## Mean nearest-neighbour distance and maximum atomic spin moment of films with (100) faces

This table holds calculated mean nearest-neighbour distance and maximum atomic spin moment for 9 films with (100) faces. The method was PBE, and the program was VASP 6.6.1.

| crystal | crystal structure | film | mean nearest-neighbour distance (Å) | max. spin moment of an atom (μB) |
|---|---|---|---|---|
| TiVO4(100) | I-4m2 | 7.5 Å | 1.836 | 1.051 |
| TiRuO4(100) | Cmmm | 6.5 Å | 1.892 | 1.301 |
| MgCu2O3(100) | Pmmn | 6.1 Å | 1.902 | 0.385 |
| FeNi(100) | C2/m | 4.1 Å | 2.416 | 2.775 |
| CoIrRu(100) | Imm2 | 4.0 Å | 2.467 | 1.699 |
| Ni2Pd(100) | Immm | 6.6 Å | 2.475 | 0.819 |
| Ti5Al9Co6(100) | – | 10 Å, Co at the surface | 2.501 | 0.352 |
| YTiSi(100) | P4/nmm | 6.1 Å | 2.716 | 0.408 |
| CaMnBi2(100) | P4/nmm | 6.8 Å | 2.983 | 3.055 |

The largest maximum atomic spin moment is that of CaMnBi2(100), at 3.055 μB, and the smallest is that of Ti5Al9Co6(100), at 0.352 μB. The table shows no clear tendency connecting mean nearest-neighbour distance with maximum atomic spin moment. Mean maximum atomic spin moment: 0.778 μB for the 4 crystals that contain titanium, 1.747 μB for the others.